For 8 crystals that contain lithium, the table gives the formation energy, density and mean nearest-neighbour distance as calculated with PBEsol. The calculations were run in VASP.

| crystal | structure | formation energy (eV/atom) | density (g/cm³) | mean nearest-neighbour distance (Å) |
|---|---|---|---|---|
| SrLi3 | Fm-3m | 0.076 | 1.53 | 3.37 |
| Li2MgC2O6 | R-3 | -2.035 | 2.63 | 1.49 |
| Li2Ge2O5 | Ccc2 | -1.935 | 3.50 | 1.78 |
| Li2SiTe3 | Imm2 | -0.474 | 4.10 | 2.56 |
| Li2Mg4CoAu | R-3m | -0.176 | 4.66 | 2.70 |
| LiYZn4Ge4 | P4mm | -0.229 | 5.91 | 2.57 |
| LiAgTe | P4/nmm | -0.446 | 6.66 | 2.83 |
| LiAlAg2 | Heusler | -0.267 | 6.83 | 2.70 |

As a general tendency, the formation energy and the mean nearest-neighbour distance rise together: crystals whose formation energy is higher usually have a larger mean nearest-neighbour distance. This does not hold for LiYZn4Ge4 and LiAgTe. Although LiYZn4Ge4 has the higher formation energy of the two (-0.229 eV/atom against -0.446 eV/atom), its mean nearest-neighbour distance is smaller, at 2.57 Å against 2.83 Å. The formation energy ranges from -2.035 eV/atom for Li2MgC2O6 to 0.076 eV/atom for SrLi3.